**Calculated band gap and minimum optical phonon frequency of crystals of space group Cm**

The table below lists 10 crystals of space group Cm with their band gap and minimum optical phonon frequency. All values were calculated with LDA in SIESTA.

```
crystal	band gap (eV)	min. optical phonon at Γ (cm⁻¹)
Cs2Pb2Br3Cl3	1.9	-38
TaSbS4	0.0	46
ZnPb3Se2S2	0.6	-26
ZnHg3Se2S2	0.0	20
MgZnO2	2.1	105
TiSnSe3S	0.0	51
AlB2PN2	0.6	185
Al2Ga2SbN3	0.0	63
NbWI2N2	0.0	74
CdSn5O6	0.4	58
```

We do not see any clear link between band gap and minimum optical phonon frequency for these crystals. Among these crystals, AlB2PN2 has the highest minimum optical phonon frequency (185 cm⁻¹) and Cs2Pb2Br3Cl3 the lowest (−38 cm⁻¹). Crystals that contain nitrogen (3 of them) have a mean minimum optical phonon frequency of 107 cm⁻¹, whereas the other crystals average 31 cm⁻¹. Compared with measurements, band gaps from LDA are usually too small. Phonon frequencies below zero in this table are imaginary frequencies written with a minus sign. Any such frequency means the structure cannot be stable in this form.